# Results for crystals of space group P3m1 that contain gold: lattice parameter a and formation energy

Listed here are the lattice parameter a and formation energy of 13 crystals of space group P3m1 that contain gold. Each value was computed with PBE+D3(BJ) in VASP.

\begin{tabular}{lrr}
\hline
crystal & a (Å) & formation energy (eV/atom) \\
\hline
In5Ag4Au3 & 3.09 & 0.04 \\
AuSbPBr & 3.64 & 0.04 \\
InAuAsBr & 4.34 & -0.08 \\
In2Au3SnBi3 & 4.75 & -0.09 \\
AgAuCl2 & 4.03 & -0.12 \\
AgAuBr2 & 4.21 & -0.17 \\
AgAuI2 & 4.37 & -0.23 \\
Ag3AuI4 & 4.40 & -0.31 \\
InAuBr2 & 4.02 & -0.33 \\
AuBiPF & 4.16 & -0.40 \\
InAuO2 & 3.47 & -0.44 \\
LiAuIBr & 4.29 & -0.76 \\
AlAuO2 & 3.00 & -1.34 \\
\hline
\end{tabular}

Knowing the lattice parameter a of a crystal here says little about its formation energy. The 3 crystals that contain iodine have a mean lattice parameter a of 4.35 Å. The rest average 3.87 Å.

In2Au3SnBi3 has the largest lattice parameter a in the table, 4.75 Å. AlAuO2 has the smallest lattice parameter a, 3.00 Å. The lattice parameter a grows at every step along AgAuCl2 4.03 Å, AgAuBr2 4.21 Å, AgAuI2 4.37 Å, where one element moves down its group.

Not all of these crystals may be possible to make. The calculations do not show this. Some are known only on paper.